I ran PET-OMat-S calculations in UPET 0.3.1 for 7 crystals of space group P422, and the table collects the resulting lattice parameter c and elastic constant C12.

| crystal | c (Å) | C12 (GPa) |
|---|---|---|
| HfTi2VO8 | 4.8542 | 600.8 |
| TaNbS8 | 6.1331 | 25.7 |
| ZrWS8 | 6.2224 | 23.8 |
| TaNbSe8 | 6.3083 | 27.7 |
| TaNbTe8 | 6.6554 | 24.8 |
| HfWTe8 | 6.8704 | 9.3 |
| ZrMoTe8 | 6.9610 | 10.2 |

I see a general tendency for the lattice parameter c to be smaller when the elastic constant C12 is higher. It is a tendency, not a law. TaNbSe8 and TaNbS8 break the pattern. With 27.7 GPa, TaNbSe8 has the higher elastic constant C12 (against 25.7 GPa for TaNbS8), while its lattice parameter c of 6.3083 Å is larger than the 6.1331 Å of TaNbS8. Consider TaNbS8 25.7 GPa, TaNbSe8 27.7 GPa, TaNbTe8 24.8 GPa. Each step swaps one element for the next one down its group, yet the elastic constant C12 does not move the same way at every step.